## Band gaps computed for crystals that contain aluminium

We calculated the band gaps of 17 crystals that contain aluminium with G0W0@PBEsol, using VASP. The results are listed below. Structure relaxation was done separately, with PBEsol, before these runs. No calculation is needed for the mean atomic mass, since the formula determines it.

| crystal | mean atomic mass (u) | band gap (eV) |
|---|---|---|
| Sc2AlInN4 (I-4m2) | 35.97 | 2.667 |
| Al2GaInSe6 (Pm) | 71.23 | 1.821 |
| AlInCu2O4 (P2/m) | 41.61 | 2.248 |
| AlGa3P4 (P-43m) | 45.01 | 2.037 |
| Y2ScAlO6 (P-6m2) | 34.57 | 5.540 |
| AlIn3P4 (P-43m) | 61.92 | 1.822 |
| ScAlGa2O6 (Cm) | 30.74 | 5.180 |
| Al3GaP4 (P-43m) | 34.32 | 2.166 |
| Al2SbAs (P3m1) | 62.66 | 1.041 |
| RbAlO2 (Fd-3m) | 36.11 | 5.798 |
| GaAlAs2 (P-4m2) | 61.64 | 1.675 |
| YSc2AlN4 (Pm) | 32.73 | 2.563 |
| ScAl2B3N6 (P31m) | 17.95 | 4.904 |
| LaAlO3 (cubic perovskite) | 42.78 | 4.873 |
| AlGaS3 (Cm) | 38.58 | 2.371 |
| LiMgAlF6 (P312) | 19.14 | 12.251 |
| ScAl2InO6 (R3) | 30.97 | 5.267 |

- LiMgAlF6 has the largest band gap in the table, 12.251 eV, and Al2SbAs has the smallest band gap, 1.041 eV.
- There is a tendency for the mean atomic mass to be lower when the band gap is larger.
- LaAlO3 and Al3GaP4 go against this tendency. LaAlO3 has the larger band gap (4.873 eV against 2.166 eV), yet its mean atomic mass is higher: 42.78 u against 34.32 u.